Values of density and bulk modulus in a set of crystals that contain phosphorus

All entries in the table come from PET-MAD-S 1.6+D3(BJ) calculations in UPET 0.3.1 and give the density and bulk modulus of 13 crystals that contain phosphorus. These results do not establish that every crystal listed can be made. Some exist only as computed structures.

| crystal | structure | density (g/cm³) | bulk modulus (GPa) |
|---|---|---|---|
| LiHgP | half-Heusler | 7.1 | 59.6 |
| Ga6Cu2As3PTe4 | Fmm2 | 5.6 | 60.3 |
| PTeI | P3m1 | 5.3 | 26.4 |
| In5As2P3 | R3m | 5.1 | 63.2 |
| AlGa4Sb3AsP | P1 | 5.1 | 59.9 |
| In7P6N | Imm2 | 5.0 | 72.9 |
| SnPI | Cm | 5.0 | 25.9 |
| Ga3InP4 | P-43m | 4.4 | 77.6 |
| Al2GaIn2P5 | R3m | 3.8 | 75.2 |
| AlGa2B3P6 | Cm | 3.4 | 108.8 |
| Al2InP3 | I-4m2 | 3.3 | 76.7 |
| B4P3N | Pmm2 | 3.1 | 191.2 |
| Al6SbAsP4 | Cm | 3.0 | 72.5 |

Crystals with a higher density tend to have a lower bulk modulus. Compared with SnPI, Ga6Cu2As3PTe4 has a higher density (5.6 g/cm³ versus 5.0 g/cm³) and yet a higher bulk modulus (60.3 GPa versus 25.9 GPa). For the 5 crystals that contain aluminium, the mean density comes to 3.7 g/cm³. The other crystals average 5.1 g/cm³.